The table lists the formation energy, elastic constant C11 and shear modulus of 16 crystals that contain zirconium, calculated with PBE in the unnamed code. The mean atomic mass is not a calculated result. It follows from the formula.

| crystal | structure | formation energy (eV/atom) | mean atomic mass (u) | C11 (GPa) | shear modulus (GPa) |
|---|---|---|---|---|---|
| Zr4SeS7 | R3m | −1.5321 | 56 | 76 | 26.13 |
| MgZrTlAg | F-43m | −0.0433 | 107 | 101 | 28.56 |
| ZrV2 | cubic Laves | 0.0418 | 64 | 155 | 8.72 |
| ZrTi2Pb3O9 | P4mm | −2.3513 | 64 | 174 | 31.49 |
| ZrZn2 | cubic Laves | −0.2818 | 74 | 175 | 53.95 |
| Zr12MnNiTe4 | P-62m | −0.5563 | 95 | 188 | 58.95 |
| CaMgZr2P4 | P4/mmm | −1.0188 | 46 | 209 | 55.75 |
| ZrNiP2 | P4/nmm | −0.9819 | 53 | 257 | 79.53 |
| Ba3ZrHf2O9 | P-3m1 | −3.3114 | 67 | 278 | 96.35 |
| Ba3ZrRu2O9 | P-3m1 | −2.2853 | 57 | 278 | 90.91 |
| Sr2ZrMnO6 | P4/mmm | −2.7464 | 42 | 298 | 99.28 |
| Ba2ZrHfO6 | P4/mmm | −3.3043 | 64 | 299 | 95.28 |
| Sr2ZrRuO6 | P4/mmm | −2.4848 | 46 | 309 | 83.36 |
| ZrHfSi2O8 | I-4m2 | −3.1277 | 38 | 383 | 100.29 |
| ZrHfC2 | P4/mmm | −0.9536 | 73 | 451 | 170.96 |
| ZrTa2N3 | P-62m | −1.2416 | 83 | 484 | 163.88 |

Of all entries, ZrHfC2 shows the highest shear modulus (170.96 GPa) and ZrV2 the lowest shear modulus (8.72 GPa). A higher shear modulus mostly goes with a higher elastic constant C11 in this table. Ba3ZrHf2O9 has a higher shear modulus than Sr2ZrRuO6 (96.35 GPa against 83.36 GPa). Its elastic constant C11 is nevertheless lower: 278 GPa against 309 GPa. Averaged over the 4 crystals that contain hafnium, the shear modulus is 115.72 GPa. Averaged over the others, it is 65.04 GPa. Calculations of this kind say nothing about synthesis. Some of the crystals listed exist only on paper.